# Computed Debye temperature and elastic constant C13 for a set of crystals of space group R3m

We calculated the Debye temperature and elastic constant C13 of 14 crystals of space group R3m with PET-OMat-S as implemented in UPET, and the values are collected in the table.

| crystal | elastic Debye temperature (K) | C13 (GPa) |
|---|---|---|
| CuAuI2 | 129 | 28 |
| Cd2TeS | 165 | 28 |
| AlBSb2 | 315 | 36 |
| AlB3As2P2 | 554 | 84 |
| AlHgSbSe | 199 | 25 |
| GaAlSb2 | 264 | 23 |
| Al2B3Sb5 | 313 | 43 |
| Al2Ga3As4P | 358 | 31 |
| Hf2Ti3C2N3 | 653 | 143 |
| Al4PN3 | 731 | 82 |
| MnZnSeS | 270 | 47 |
| AlGa4Sb3As2 | 270 | 23 |
| YGaIn3N5 | 343 | 80 |
| Co2Cu2Pt | 367 | 100 |

Among these crystals, the Debye temperature reached its maximum of 731 K for Al4PN3 and its minimum of 129 K for CuAuI2. A tendency was seen for the elastic constant C13 to be higher in crystals with a higher Debye temperature. Compared with CuAuI2, GaAlSb2 had a higher Debye temperature (264 K against 129 K) but a lower elastic constant C13 (23 GPa against 28 GPa), contrary to the trend. The mean Debye temperature was 576 K among the 3 crystals that contain nitrogen and 291 K among those that did not.